**Results for crystals that contain mercury: elastic constant C11 and Young's modulus**

This report covers 11 crystals that contain mercury. For each of them I calculated the elastic constant C11 and Young's modulus with MACE-MPA-0 in MACE, and the table gives the values.

| crystal | structure | C11 (GPa) | Young's modulus (GPa) |
|---|---|---|---|
| Ag4Hg4Pd | I4/mmm | 84 | 34.6 |
| GaAgHg2Te4 | I-42m | 46 | 35.0 |
| Cd4HgSe2S3 | R3m | 67 | 35.6 |
| MgHg3S2O2 | P3m1 | 67 | 38.2 |
| MgHgSe2 | P3m1 | 63 | 40.2 |
| ZrHgB2O6 | R-3 | 214 | 75.4 |
| TiHgB2O6 | R-3 | 242 | 80.9 |
| TaHg3 | Cu3Au type | 143 | 103.5 |
| HgAs2O6 | P-31m | 272 | 106.8 |
| Hf4Hg3SnO12 | Im-3 | 293 | 158.7 |
| Nb6HgSn | Pm-3 | 211 | 162.8 |

The elastic constant C11 ranges from 46 GPa for GaAgHg2Te4 to 293 GPa for Hf4Hg3SnO12. As far as I can see, the elastic constant C11 tends to follow the Young's modulus: where the Young's modulus is higher, the elastic constant C11 is usually higher too. The trend fails for MgHgSe2 and Ag4Hg4Pd. MgHgSe2 leads in Young's modulus, 40.2 GPa to 34.6 GPa, and yet its elastic constant C11 of 63 GPa is lower than the 84 GPa of Ag4Hg4Pd.